Calculated net spin moment per atom and degree of spin polarisation near the Fermi level of crystals of space group R-3m

Ran 8 crystals of space group R-3m in VASP 6.6.1 with MS2. The table lists the resulting net spin moment per atom and degree of spin polarisation near the Fermi level. Geometry came from an earlier relaxation with PBEsol, not with the method used here.

| crystal | net moment per atom (μB) | degree of spin polarisation (%) |
|---|---|---|
| FePt | 1.611 | 50 |
| Fe2TeO | 1.550 | 53 |
| Fe3Pb2 | 1.384 | 19 |
| Mn2Ni4AuSi | 1.145 | 35 |
| Mn2Ni4HgSi | 1.095 | 27 |
| CoPt | 1.056 | 68 |
| TiCr4C5 | 0.689 | 47 |
| CoCu3 | 0.441 | 30 |

In this table, degree of spin polarisation near the Fermi level does not track net spin moment per atom in any visible way. Mean net spin moment per atom for the 3 crystals that contain iron: 1.515 μB. For the rest: 0.885 μB.